### Calculated mean nearest-neighbour distance and surface energy for films that contain palladium

Listed below are 20 films that contain palladium together with their mean nearest-neighbour distance and surface energy, each obtained from a SevenNet-l3i5 calculation in SevenNet.

```json
[
  {"crystal": "Ho2ZnPd(110)", "crystal structure": "P4/mmm", "film": "5.0 Å", "mean nearest-neighbour distance (Å)": 2.849, "surface energy (J/m²)": 0.65},
  {"crystal": "In3Pd2(0001)", "crystal structure": "P-3m1", "film": "5.6 Å", "mean nearest-neighbour distance (Å)": 2.813, "surface energy (J/m²)": 0.62},
  {"crystal": "PdBi2(010)", "crystal structure": "C2/m", "film": "6.4 Å", "mean nearest-neighbour distance (Å)": 2.785, "surface energy (J/m²)": 0.45},
  {"crystal": "LaInPd2(10-10)", "crystal structure": "P6_3/mmc", "film": "8.0 Å", "mean nearest-neighbour distance (Å)": 2.784, "surface energy (J/m²)": 0.99},
  {"crystal": "AuPd(11-20)", "crystal structure": "R-3m", "film": "7.2 Å", "mean nearest-neighbour distance (Å)": 2.759, "surface energy (J/m²)": 1.31},
  {"crystal": "Ca2MgPdPt(100)", "crystal structure": "Imm2", "film": "6.5 Å", "mean nearest-neighbour distance (Å)": 2.746, "surface energy (J/m²)": 0.77},
  {"crystal": "Pd3Pt2(010)", "crystal structure": "Immm", "film": "7.9 Å", "mean nearest-neighbour distance (Å)": 2.726, "surface energy (J/m²)": 1.37},
  {"crystal": "PdPtTe4(001)", "crystal structure": "P2_1/c", "film": "13.3 Å", "mean nearest-neighbour distance (Å)": 2.725, "surface energy (J/m²)": 0.14},
  {"crystal": "Ag2Pd7(10-10)", "crystal structure": "P-31m", "film": "8.3 Å", "mean nearest-neighbour distance (Å)": 2.705, "surface energy (J/m²)": 1.30},
  {"crystal": "TiPd(110)", "crystal structure": "Pmma", "film": "9.6 Å", "mean nearest-neighbour distance (Å)": 2.624, "surface energy (J/m²)": 1.31},
  {"crystal": "TiPd3(111)", "crystal structure": "Cu3Au type", "film": "4.5 Å", "mean nearest-neighbour distance (Å)": 2.522, "surface energy (J/m²)": 1.08},
  {"crystal": "FePd(10-10)", "crystal structure": "R-3m", "film": "6.3 Å", "mean nearest-neighbour distance (Å)": 2.483, "surface energy (J/m²)": 1.38},
  {"crystal": "PdSe2(001)", "crystal structure": "Pa-3", "film": "9.3 Å", "mean nearest-neighbour distance (Å)": 2.481, "surface energy (J/m²)": 0.04},
  {"crystal": "PdIrGe(100)", "crystal structure": "P4/nmm", "film": "3.8 Å", "mean nearest-neighbour distance (Å)": 2.477, "surface energy (J/m²)": 1.31},
  {"crystal": "Ni3Pd(010)", "crystal structure": "P2_1/m", "film": "7.2 Å", "mean nearest-neighbour distance (Å)": 2.467, "surface energy (J/m²)": 1.92},
  {"crystal": "Ni2Pd(11-20)", "crystal structure": "CdI2 type", "film": "3.9 Å", "mean nearest-neighbour distance (Å)": 2.429, "surface energy (J/m²)": 1.96},
  {"crystal": "PdSi(010)", "crystal structure": "Pnma", "film": "5.2 Å", "mean nearest-neighbour distance (Å)": 2.428, "surface energy (J/m²)": 1.21},
  {"crystal": "PdPtSiGe(010)", "crystal structure": "Pmc2_1", "film": "12.3 Å", "mean nearest-neighbour distance (Å)": 2.403, "surface energy (J/m²)": 1.51},
  {"crystal": "Fe2CoPd(110)", "crystal structure": "P4/mmm", "film": "3.9 Å", "mean nearest-neighbour distance (Å)": 2.364, "surface energy (J/m²)": 1.79},
  {"crystal": "FePdSi4(11-20)", "crystal structure": "R-3m", "film": "7.5 Å", "mean nearest-neighbour distance (Å)": 2.311, "surface energy (J/m²)": 1.38}
]
```

The largest mean nearest-neighbour distance in the table belongs to Ho2ZnPd(110) (2.849 Å). The smallest mean nearest-neighbour distance belongs to FePdSi4(11-20) (2.311 Å). Crystals with a higher surface energy tend, on the whole, to have a smaller mean nearest-neighbour distance. One departure from the trend involves AuPd(11-20) and PdSe2(001). The surface energy is 1.31 J/m² for AuPd(11-20) and 0.04 J/m² for PdSe2(001), whereas the mean nearest-neighbour distance is 2.759 Å and 2.481 Å respectively, so the mean nearest-neighbour distance of AuPd(11-20) is larger despite its higher surface energy. The comparison of Pd3Pt2(010) with PdSi(010) gives a further counter-example. The surface energy of Pd3Pt2(010) is higher (1.37 J/m² versus 1.21 J/m²), yet its mean nearest-neighbour distance is larger, at 2.726 Å as opposed to 2.428 Å.